The table below collects the mean nearest-neighbour distance and band gap for 8 crystals that contain tellurium, computed with AM05 in SIESTA 5.4.2. As for the mean atomic mass, that's read straight off the formula rather than computed.

```
crystal     structure  mean atomic mass (u)  mean nearest-neighbour distance (Å)  band gap (eV)
Hg2SnTeS2        Imm2                   119                               2.7684          0.000
MgZnTe2          P3m1                    86                               2.6803          1.541
Zn2Be2Te3S         Cm                    70                               2.3382          1.462
Cd2SnTeS2        Imm2                    89                               2.7804          0.000
ZnTe        rock salt                    96                               2.8198          0.000
Hg3Te2Se        P-3m1                   156                               2.9038          0.000
NbCu3Te4        P-43m                    99                               2.6112          0.939
Ga2TeS2        I4_1md                    66                               2.3639          2.051
```

On the whole, band gap and mean nearest-neighbour distance pull in opposite directions, in the sense that crystals whose band gap is larger mostly have a smaller mean nearest-neighbour distance. Not every pair fits. With 1.541 eV, MgZnTe2 has a larger band gap than Zn2Be2Te3S (1.462 eV), and still its mean nearest-neighbour distance of 2.6803 Å is larger than that of Zn2Be2Te3S, 2.3382 Å. Keep in mind that AM05 tends to give band gaps smaller than the measured values. Here the calculations say nothing about whether each crystal can be made. Some of them exist only on paper.